Computed change in volume per atom and distance to the site's neighbours across point defects in crystals that contain vanadium

So far, 13 point defects in crystals that contain vanadium have been calculated with PET-OMAD-S in UPET, and their change in volume per atom and distance to the site's neighbours are listed in the table.

\begin{tabular}{lrrrr}
\hline
crystal & crystal structure & defect & change in volume (\%) & mean distance to neighbours (Å) \\
\hline
Ti2Ta2VC5 & R-3m & 16.7\% Pb & 2.59 & 2.3101 \\
Ta4VC5 & R-3m & Zr-doped, cell of 40 atoms & 0.67 & 2.2633 \\
V3Pd & Pm-3n & 16.7\% Mo & 2.38 & 2.7841 \\
V6OsGe & Pm-3 & Sb-doped, cell of 32 atoms & 1.30 & 2.7149 \\
TiVCN & R3m & 25\% Sn & 4.40 & 2.1733 \\
Ta2Nb3VN6 & P3m1 & 5.56\% O & 0.13 & 2.1850 \\
TaVC2 & P4/mmm & Ti-doped, cell of 32 atoms & -0.86 & 2.1222 \\
V3Si & Pm-3n & Sb-doped, cell of 32 atoms & 2.01 & 2.6917 \\
V3GeN & Cmcm & C-doped, cell of 30 atoms & 0.27 & 1.9975 \\
VIr & P4/mmm & Ru-doped, cell of 32 atoms & -0.09 & 2.6661 \\
Ti3VC2N2 & R3m & 25\% S & 6.05 & 2.4915 \\
HfV2 & cubic Laves & 25\% W & -3.24 & 2.9591 \\
ZrHfV4 & F-43m & Ti-doped, cell of 24 atoms & -1.05 & 2.9879 \\
\hline
\end{tabular}

At 2.9879 Å, the distance to the site's neighbours of Ti-doped ZrHfV4 is the largest in the set, while C-doped V3GeN comes lowest with 1.9975 Å. As far as this table goes, knowing the distance to the site's neighbours says little about the change in volume per atom.